### Mean nearest-neighbour distances in crystals of four elements

Calculations with PBE, performed in VASP 6.6.1, provide the mean nearest-neighbour distances of 8 crystals of four elements, which are shown in the table. The mean atomic mass needs no calculation, since it is determined by the formula of each crystal.

```
crystal	mean nearest-neighbour distance (Å)	mean atomic mass (u)
YZr2Al3Ni3 (Cm)	2.58	59
Ba2LaTaO6 (R-3)	2.21	69
ZnCd3Se2S2 (Fmm2)	2.48	78
CuBiSCl2 (Cmcm)	2.56	75
LiTi2AlO6 (P4/mmm)	2.04	23
WSiGe2O8 (Immm)	1.88	40
Ba2Pd4Si3P (P4mm)	2.69	82
Zr2HfTaGe4 (Pmmm)	2.73	104
```

Among the crystals in the table, Zr2HfTaGe4 has the largest mean nearest-neighbour distance, at 2.73 Å, and WSiGe2O8 the smallest, at 1.88 Å. As a rule, though not without exceptions, the crystals whose mean atomic mass is higher are also those whose mean nearest-neighbour distance is larger. A case that does not fit is that of ZnCd3Se2S2 and YZr2Al3Ni3. The mean atomic mass is 78 u for ZnCd3Se2S2 and 59 u for YZr2Al3Ni3, and the mean nearest-neighbour distance is 2.48 Å and 2.58 Å, so the crystal with the higher mean atomic mass here has the smaller mean nearest-neighbour distance. Calculations of this kind do not show whether all of these crystals can be made, and some of them exist only on paper.